Computed minimum direct gap, effective electron mass and effective hole mass for a set of crystals that contain arsenic

This table shows the minimum direct gap, effective electron mass and effective hole mass of 9 crystals that contain arsenic. None of the values is measured: all were calculated in CP2K 2026.2 with PBE+D4. The crystal structures were relaxed beforehand with PBE, a different method from the one used for these values.

```
crystal    structure  minimum direct gap (eV)  electron mass (mₑ)  hole mass (mₑ)
Al4SbAs2P       Pmm2                     0.83               0.240            0.35
Ga3As2P         Imm2                     0.53               0.035            0.09
Al3AsP2         P3m1                     1.79               0.353            0.38
Ga2InAsP2       Imm2                     0.44               0.042            0.10
Al5Sb2As3       Imm2                     0.84               0.346            0.32
Al5GaAs6        Pmm2                     1.41               0.101            0.20
AlGa5As6          R3                     0.36               0.028            0.08
B4SbAs2P        Pmm2                     0.83               0.301            0.26
GaAlAs2         P3m1                     0.72               0.053            0.14
```

Crystals with a larger minimum direct gap tend to have a larger effective electron mass as well. The tendency is not without exceptions. Compare Al5GaAs6 with B4SbAs2P: the minimum direct gap of Al5GaAs6, 1.41 eV, is larger than the 0.83 eV of B4SbAs2P, and yet the effective electron mass of Al5GaAs6, 0.101 mₑ, is smaller than that of B4SbAs2P, 0.301 mₑ. Among the crystals in the table, Al3AsP2 has the largest minimum direct gap (1.79 eV), and AlGa5As6 has the smallest minimum direct gap (0.36 eV).